The table below lists the band gaps of 8 crystals that contain oxygen, as calculated with PBEsol in Quantum ESPRESSO 7.5. The mean atomic mass is included for reference. It is fixed by the formula and does not come from the calculations.

| crystal | structure | mean atomic mass (u) | band gap (eV) |
|---|---|---|---|
| RbNaTa4O12 | F-43m | 56.9 | 0.00 |
| HfTiV2O8 | P2 | 38.0 | 0.00 |
| ZrTiNb2O8 | Pm | 37.7 | 0.00 |
| Na2TiWO6 | P4/mmm | 37.4 | 0.00 |
| Mg2HfTiO6 | I4mm | 37.1 | 2.85 |
| Mg3Zn4CdO8 | P3m1 | 35.9 | 1.29 |
| LiMg14SbO16 | P4/mmm | 22.7 | 1.51 |
| Li5PO | F-43m | 11.7 | 0.74 |

A mean band gap of 1.88 eV is obtained for the 3 crystals that contain magnesium, and one of 0.15 eV for the rest. The band gap and the mean atomic mass are seen to move in opposite directions in most cases, so that crystals with a larger band gap tend to show a lower mean atomic mass. If Mg2HfTiO6 is compared with Li5PO, the tendency is seen to be reversed. The band gap of Mg2HfTiO6 (2.85 eV) is larger than that of Li5PO (0.74 eV), whereas its mean atomic mass (37.1 u) is higher than that of Li5PO (11.7 u).